# Computed density of states near the Fermi level and substitution energy of point defects in crystals that contain platinum

The density of states near the Fermi level and substitution energy of 15 point defects in crystals that contain platinum were calculated with PBEsol in VASP and are listed below.

| crystal | crystal structure | defect | DOS within 0.4 eV of the Fermi level (states/eV per atom) | substitution energy (eV) |
|---|---|---|---|---|
| Al3Pt2 | P-3m1 | Sn-doped, −0.8% biaxial strain in the (0001) plane, cell of 45 atoms | 0.18 | 1.32 |
| ZrTi2PtSi4 | Pm | Al-doped, cell of 32 atoms | 0.59 | 0.17 |
| CoPtSi2 | Pmn2_1 | Pd-doped, cell of 32 atoms | 0.26 | 0.43 |
| Pt4Si3Ge | Pm | Al-doped, cell of 32 atoms | 0.25 | -0.81 |
| Pt2Si | I4/mmm | Pd-doped, cell of 24 atoms | 0.28 | 0.08 |
| AlPtMo6 | Pm-3 | Ga-doped, cell of 32 atoms | 0.65 | 0.22 |
| Pt2MoSi3 | Pmc2_1 | Ga-doped, cell of 24 atoms | 0.20 | 0.32 |
| V3Pt | Pm-3n | W-doped, cell of 32 atoms | 1.23 | 0.65 |
| Al2CuPt | P4mm | Au-doped, cell of 32 atoms | 0.33 | 0.96 |
| LaPt2Si2 | Cmme | Ga-doped, cell of 30 atoms | 0.50 | 0.45 |
| SrPt2 | cubic Laves | Ba-doped, cell of 24 atoms | 0.55 | 0.24 |
| Pd2Pt2SiGe | Cm | Ni-doped, cell of 36 atoms | 0.40 | 2.50 |
| PtTeSe | P3m1 | P-doped, cell of 27 atoms | 0.31 | 0.28 |
| NiPtIr2Si4 | Pm | Au-doped, cell of 32 atoms | 0.24 | 1.71 |
| PdPtSi | I-4m2 | Au-doped, +3% biaxial strain in the (001) plane, cell of 24 atoms | 0.38 | 1.07 |

In this table, substitution energy and density of states near the Fermi level show no clear relation. The substitution energy is highest for Ni-doped Pd2Pt2SiGe (2.50 eV) and lowest for Al-doped Pt4Si3Ge (-0.81 eV).

Defects: neutral. Reference for exchanged atoms: the pure elements.